Calculated shear modulus, Poisson's ratio and volume per atom of crystals that contain sulfur

Calculations with PBEsol in the unnamed code gave the shear modulus, Poisson's ratio and volume per atom shown here for 13 crystals that contain sulfur. The mean atomic mass is not a calculated result. It follows from the chemical formula.

```json
[
  {"crystal": "Pb2SeS", "structure": "P4/mmm", "shear modulus (GPa)": 31.44, "Poisson's ratio": 0.2656, "mean atomic mass (u)": 131.36, "volume per atom (Å³)": 27.09},
  {"crystal": "Pb2SeS", "structure": "P4/nmm", "shear modulus (GPa)": 31.14, "Poisson's ratio": 0.2662, "mean atomic mass (u)": 131.36, "volume per atom (Å³)": 27.10},
  {"crystal": "Lu2SeS", "structure": "P4/mmm", "shear modulus (GPa)": 38.79, "Poisson's ratio": 0.3318, "mean atomic mass (u)": 115.24, "volume per atom (Å³)": 20.06},
  {"crystal": "Lu4SeS3", "structure": "Pm-3m", "shear modulus (GPa)": 43.22, "Poisson's ratio": 0.3229, "mean atomic mass (u)": 109.38, "volume per atom (Å³)": 19.38},
  {"crystal": "CeS", "structure": "rock salt", "shear modulus (GPa)": 55.12, "Poisson's ratio": 0.2647, "mean atomic mass (u)": 86.09, "volume per atom (Å³)": 21.98},
  {"crystal": "LaS", "structure": "rock salt", "shear modulus (GPa)": 43.45, "Poisson's ratio": 0.2923, "mean atomic mass (u)": 85.48, "volume per atom (Å³)": 24.46},
  {"crystal": "In2Ag2S3O", "structure": "Pm", "shear modulus (GPa)": 23.21, "Poisson's ratio": 0.3017, "mean atomic mass (u)": 69.69, "volume per atom (Å³)": 19.97},
  {"crystal": "Zn6Se5S", "structure": "P31m", "shear modulus (GPa)": 29.05, "Poisson's ratio": 0.3101, "mean atomic mass (u)": 68.27, "volume per atom (Å³)": 21.81},
  {"crystal": "Ba2ZrTiS6", "structure": "Fm-3m", "shear modulus (GPa)": 40.33, "Poisson's ratio": 0.2838, "mean atomic mass (u)": 60.61, "volume per atom (Å³)": 23.01},
  {"crystal": "ZnCuAgSnS4", "structure": "I-4", "shear modulus (GPa)": 24.07, "Poisson's ratio": 0.3517, "mean atomic mass (u)": 60.47, "volume per atom (Å³)": 20.78},
  {"crystal": "BaTiS3", "structure": "cubic perovskite", "shear modulus (GPa)": 41.29, "Poisson's ratio": 0.2845, "mean atomic mass (u)": 56.28, "volume per atom (Å³)": 21.51},
  {"crystal": "Cu2ZnSnS4", "structure": "I-42m", "shear modulus (GPa)": 30.92, "Poisson's ratio": 0.3289, "mean atomic mass (u)": 54.93, "volume per atom (Å³)": 19.40},
  {"crystal": "BaSO4", "structure": "Cmcm", "shear modulus (GPa)": 17.21, "Poisson's ratio": 0.3406, "mean atomic mass (u)": 38.90, "volume per atom (Å³)": 16.71}
]
```

The table shows a tendency for the volume per atom to be smaller in crystals whose Poisson's ratio is higher. The tendency does not hold in every case. Compare ZnCuAgSnS4 and Lu4SeS3: the former has the higher Poisson's ratio (0.3517 against 0.3229), but its volume per atom is larger (20.78 Å³ against 19.38 Å³). A further exception is Pb2SeS (P4/nmm): its Poisson's ratio is higher than that of CeS (0.2662 against 0.2647), yet its volume per atom is larger (27.10 Å³ against 21.98 Å³). The 3 crystals that contain zinc have a mean Poisson's ratio of 0.3302, the remaining ones a mean of 0.2954.